# Crystals of space group I4/mmm that contain oxygen: calculated minimum optical phonon frequency and Young's modulus

Listed below are 16 crystals of space group I4/mmm that contain oxygen together with their minimum optical phonon frequency and Young's modulus. These values were obtained from calculations with SevenNet-0 performed in SevenNet 0.13.0.

| crystal | min. optical phonon at Γ (cm⁻¹) | Young's modulus (GPa) |
|---|---|---|
| Hf2TiC2O | 110.5 | 314.37 |
| Zr2NbO6 | 73.9 | 214.08 |
| Mg6ZnO7 | 97.3 | 212.76 |
| Mg6CdO7 | 77.1 | 194.68 |
| Li3AsO4 | −276.4 | 174.04 |
| Mg5Cd2O7 | 63.1 | 168.10 |
| Mg5Cu2O7 | 84.4 | 164.02 |
| Li3SbO4 | −132.1 | 159.89 |
| CaZn2O3 | −103.1 | 137.12 |
| Ba3V2O7 | 45.8 | 118.91 |
| Ca3Ru2O7 | −145.0 | 106.50 |
| Sr2Ti2P2OF2 | 84.6 | 102.83 |
| Mn2CuO3 | 86.5 | 92.25 |
| Ca2ZnCl2O2 | 96.5 | 81.34 |
| Sr4Sb2O | 32.8 | 41.90 |
| Na2Li2I2O | 31.3 | 25.77 |

Ordering the crystals by minimum optical phonon frequency did not bring their Young's modulus into any evident pattern. Among the crystals in the table, 3 contain lithium. Their mean minimum optical phonon frequency was −125.7 cm⁻¹, while that of the others was 46.5 cm⁻¹. With values of minimum optical phonon frequency of 97.3 cm⁻¹ and 96.5 cm⁻¹, Mg6ZnO7 and Ca2ZnCl2O2 were almost alike in this respect, yet their Young's modulus was clearly different: 212.76 GPa for Mg6ZnO7 and 81.34 GPa for Ca2ZnCl2O2. Imaginary phonon frequencies were recorded in the table as negative values, and they indicated that the structure could not be stable in this form.